Outward shift of the neighbours and maximum shift of a host atom in point defects in crystals that contain nitrogen

Calculations with MACE-MPA-0 in MACE 0.3.16 give the outward shift of the neighbours and maximum shift of a host atom of the 18 point defects in crystals that contain nitrogen shown in the table.

| crystal | crystal structure | defect | mean outward shift of neighbours (Å) | max. shift of a host atom (Å) |
|---|---|---|---|---|
| Zr3HfN4 | Pm-3m | Hf-on-Zr antisite, cell of 32 atoms | -0.047 | 0.050 |
| HfNbCN | R3m | N vacancy, cell of 27 atoms | 0.041 | 0.053 |
| HfN | I4/mmm | Hf vacancy, +0.75% biaxial strain in the (001) plane, cell of 31 atoms | 0.050 | 0.069 |
| ZrTi2N3 | P-3m1 | Zr-on-Ti antisite, cell of 24 atoms | 0.070 | 0.075 |
| Si2CN4 | Aea2 | N-on-C antisite, cell of 28 atoms | -0.045 | 0.087 |
| ZrTiN2 | R-3m | N vacancy, cell of 27 atoms | 0.075 | 0.122 |
| BN | wurtzite | B vacancy, cell of 35 atoms | 0.117 | 0.126 |
| ScAl4InN6 | P3m1 | Sc-on-Al antisite (site 3 of 4), cell of 36 atoms | 0.143 | 0.166 |
| YN | rock salt | Y vacancy, cell of 31 atoms | 0.169 | 0.169 |
| YSc4N5 | I4/m | N vacancy (next to 4 Sc and 2 Y), cell of 39 atoms | 0.122 | 0.170 |
| Si3Ge3N8 | Pm | N vacancy (site 5 of 8), cell of 27 atoms | -0.127 | 0.173 |
| GaAl3N4 | Pm | Ga vacancy, cell of 31 atoms | 0.196 | 0.231 |
| GaAlN2 | Pmc2_1 | Ga vacancy, cell of 31 atoms | 0.224 | 0.266 |
| AlB3N4 | Amm2 | B vacancy (site 1 of 2), cell of 47 atoms | 0.245 | 0.278 |
| Si3N4 | I-43d | Si-on-N antisite, cell of 28 atoms | 0.285 | 0.287 |
| InAlN2 | Cm | In vacancy (site 1 of 3), cell of 35 atoms | 0.138 | 0.330 |
| Na3BN2 | P2_1/c | Na vacancy (4-fold site), cell of 23 atoms | 0.136 | 0.437 |
| Al2PN | R3m | P-on-Al antisite (3-fold site), cell of 28 atoms | 0.481 | 0.617 |

A larger outward shift of the neighbours tends to go with a larger maximum shift of a host atom. The Zr-on-Ti antisite in ZrTi2N3 departs from this: its outward shift of the neighbours is larger than that of the N vacancy in Si3Ge3N8 (0.070 Å against -0.127 Å), yet its maximum shift of a host atom is smaller (0.075 Å against 0.173 Å). The comparison of the Ga vacancy in GaAl3N4 with the Na vacancy in Na3BN2 also runs counter to the tendency. The outward shift of the neighbours of the Ga vacancy in GaAl3N4 is larger (0.196 Å against 0.136 Å), while its maximum shift of a host atom (0.231 Å) is smaller than that of the Na vacancy in Na3BN2 (0.437 Å). Among these crystals the outward shift of the neighbours is largest for the P-on-Al antisite in Al2PN (0.481 Å) and smallest for the N vacancy in Si3Ge3N8 (-0.127 Å). Averaged over the 6 crystals that contain aluminium, the outward shift of the neighbours is 0.238 Å, compared with 0.071 Å for the rest.